Calculations with MACE-MPA-0 in MACE give the substitution energy, change in volume per atom and distance to the site's neighbours of the 12 silicon-doped crystals shown in the table.

```
crystal    crystal structure                                                                 defect  substitution energy (eV)  change in volume (%)  mean distance to neighbours (Å)
LaAl3Ag                 I4mm                                             Si-doped, cell of 45 atoms                      -0.2                  -0.5                           2.6219
BN                  wurtzite  Si-doped, −0.75% biaxial strain in the (0001) plane, cell of 36 atoms                      12.3                   3.3                           1.7886
InAlN2                   R3m                                             Si-doped, cell of 28 atoms                      -3.7                  -3.7                           1.7802
B2PN                      Cm                                             Si-doped, cell of 32 atoms                       1.7                   4.6                           1.9661
GaB2P3                 I-4m2                                             Si-doped, cell of 30 atoms                       0.8                   0.1                           1.9797
GaInP2                  P3m1                                             Si-doped, cell of 32 atoms                       0.4                  -2.3                           2.3269
AlGa                    R-3m                                             Si-doped, cell of 32 atoms                       0.6                  -0.3                           2.8879
Ga4AsP3                 R-3m                                             Si-doped, cell of 32 atoms                       0.5                  -0.4                           2.3705
In3SbAs2                  Pm                                             Si-doped, cell of 24 atoms                       1.2                  -2.0                           2.5263
GaAg3             Cu3Au type                                             Si-doped, cell of 32 atoms                       0.8                  -0.4                           2.8991
CrSb2                   Pnnm                                             Si-doped, cell of 24 atoms                       0.6                  -1.9                           2.6167
AlGaIn2O6              P-6m2                                             Si-doped, cell of 40 atoms                       1.3                  -0.1                           1.7828
```

The highest substitution energy in the table belongs to Si-doped BN, with 12.3 eV. The lowest belongs to Si-doped InAlN2, with -3.7 eV. As a rule, though not without exception, a crystal with a higher substitution energy also has a larger change in volume per atom. Compare Si-doped In3SbAs2 and Si-doped AlGa: the substitution energy is 1.2 eV for Si-doped In3SbAs2 and 0.6 eV for Si-doped AlGa, so Si-doped In3SbAs2 has the higher substitution energy. Its change in volume per atom, however, is smaller: -2.0 % against -0.3 %. The 3 crystals that contain boron have a mean substitution energy of 4.9 eV. The others have a mean of 0.2 eV. Only neutral defects are considered, and the reference for exchanged atoms is the pure elements.